## Crystals with the half-Heusler structure that contain oxygen, band gap and lattice parameter a

Listed below are the band gap and lattice parameter a of 6 crystals with the half-Heusler structure that contain oxygen, as calculated with PBEsol in GPAW 26.7.0. The mean atomic mass is taken from the formula of each crystal rather than from the calculations.

<table>
<tr><th>crystal</th><th>mean atomic mass (u)</th><th>band gap (eV)</th><th>a (Å)</th></tr>
<tr><td>KNaO</td><td>26.0</td><td>1.80</td><td>5.999</td></tr>
<tr><td>LaOF</td><td>58.0</td><td>4.94</td><td>5.690</td></tr>
<tr><td>NaAgO</td><td>49.0</td><td>0.00</td><td>5.588</td></tr>
<tr><td>YOF</td><td>41.3</td><td>5.82</td><td>5.331</td></tr>
<tr><td>NaCuO</td><td>34.2</td><td>0.00</td><td>5.256</td></tr>
<tr><td>NaLiO</td><td>15.3</td><td>2.96</td><td>5.179</td></tr>
</table>

There is no clear connection between the mean atomic mass and the band gap of these crystals.